### Overview of the Young's modulus and Debye temperature of crystals of space group R32

For 13 crystals of space group R32, I calculated the Young's modulus and Debye temperature with MACE-MPA-0 as implemented in MACE. The results are collected in the following table.

```
crystal    Young's modulus (GPa)  elastic Debye temperature (K)
ZnSnO3                       135                            407
YAl2GaO6                     211                            616
CrCoO3                       213                            608
CrBiO3                       111                            325
GaInO3                       190                            484
Sc5BN6                       141                            555
ScFeO3                       181                            588
TaMo2N3                      437                            590
ScInB2O6                     186                            616
Ta2InCuO6                    122                            336
GaInSe3                       19                            126
GaInS3                        58                            266
LaSc2AlO6                    137                            479
```

Crystals with a higher Young's modulus tend to have a higher Debye temperature as well, although the trend is not without exceptions. This does not hold for TaMo2N3 and ScInB2O6. Although the Young's modulus of TaMo2N3 is higher (437 GPa compared with 186 GPa), its Debye temperature of 590 K is lower than the 616 K of ScInB2O6. TaMo2N3 has the highest Young's modulus in the table, at 437 GPa, while the lowest Young's modulus, 19 GPa, belongs to GaInSe3.